**Crystals that contain zinc, calculated effective electron mass and band gap**

The table below gives the effective electron mass and band gap of 14 crystals that contain zinc, which I calculated with vdW-DF-cx in SIESTA. I took the structures from an earlier relaxation at the PBEsol level. The mean atomic mass is not a calculated result but follows directly from the formula.

| crystal | structure | electron mass (mₑ) | mean atomic mass (u) | band gap (eV) |
|---|---|---|---|---|
| ZnCdW2O8 | P2 | 1.883 | 56.1 | 2.901 |
| LiNbZnO4 | P4_122 | 0.918 | 32.7 | 2.910 |
| ScZnAlO4 | R3m | 0.407 | 28.8 | 3.404 |
| ZnBeO2 | I-42d | 0.349 | 26.6 | 2.863 |
| Zn2GeSnO6 | R3 | 0.202 | 41.8 | 1.422 |
| MgZn2CdO4 | Amm2 | 0.185 | 41.4 | 0.791 |
| MgZn2CdS4 | R3m | 0.181 | 49.5 | 1.838 |
| ZnSnO3 | R32 | 0.181 | 46.4 | 1.160 |
| Zn5TeS4 | I-4m2 | 0.155 | 58.3 | 1.270 |
| Zn8Se3S5 | P3m1 | 0.150 | 57.5 | 1.795 |
| MgZnSe2 | P6_3mc | 0.135 | 61.9 | 1.868 |
| Na2Zn2SeC | P4mm | 0.121 | 44.6 | 0.644 |
| Zn3Te2Se | P3m1 | 0.101 | 88.4 | 0.853 |
| Zn3Cd5Se7S | R3m | 0.081 | 83.9 | 0.761 |

I see a general tendency for band gap and effective electron mass to increase together. MgZnSe2 goes against this. Its band gap is larger than that of MgZn2CdO4 (1.868 eV against 0.791 eV), yet its effective electron mass is smaller (0.135 mₑ against 0.185 mₑ). The 7 crystals that contain oxygen have a mean effective electron mass of 0.589 mₑ, against 0.132 mₑ for the others. The effective electron mass ranges from 0.081 mₑ for Zn3Cd5Se7S to 1.883 mₑ for ZnCdW2O8.